The table below lists the volume per atom, density and formation energy of 9 crystals that contain hafnium, calculated with SevenNet-0 in SevenNet.

\begin{tabular}{lrrrr}
\hline
crystal & structure & volume per atom (Å³) & density (g/cm³) & formation energy (eV/atom) \\
\hline
Ba3HfO5 & I4/mcm & 19.428 & 6.4 & -2.92 \\
HfRh3 & Cu3Au type & 15.468 & 13.1 & -0.78 \\
BaSrZrHfO6 & F-43m & 14.809 & 6.6 & -3.33 \\
HfTi2NbPb4O12 & Amm2 & 13.727 & 8.4 & -2.32 \\
ZrHfGe2O6 & P4/mmm & 13.919 & 6.1 & -2.07 \\
Hf2Ti2NbN5 & R3m & 10.753 & 9.5 & -1.61 \\
ZrHf2GeO8 & R3m & 10.658 & 8.4 & -2.83 \\
RbLaZrHfO6 & Cm & 14.591 & 6.7 & -3.23 \\
Hf2NbN2 & R3m & 13.491 & 11.8 & -1.35 \\
\hline
\end{tabular}

In general, a higher formation energy goes with a higher density, although the trend is not strict. The comparison of ZrHfGe2O6 with RbLaZrHfO6 departs from the trend: the formation energy is -2.07 eV/atom for ZrHfGe2O6 and -3.23 eV/atom for RbLaZrHfO6, but the density is 6.1 g/cm³ and 6.7 g/cm³, so ZrHfGe2O6 has the lower value.

The mean density is 7.1 g/cm³ among the 6 crystals that contain oxygen and 11.5 g/cm³ among the others. The density ranges from 6.1 g/cm³ for ZrHfGe2O6 to 13.1 g/cm³ for HfRh3. The calculations say nothing about whether these crystals can all be made. Some of them exist only on paper.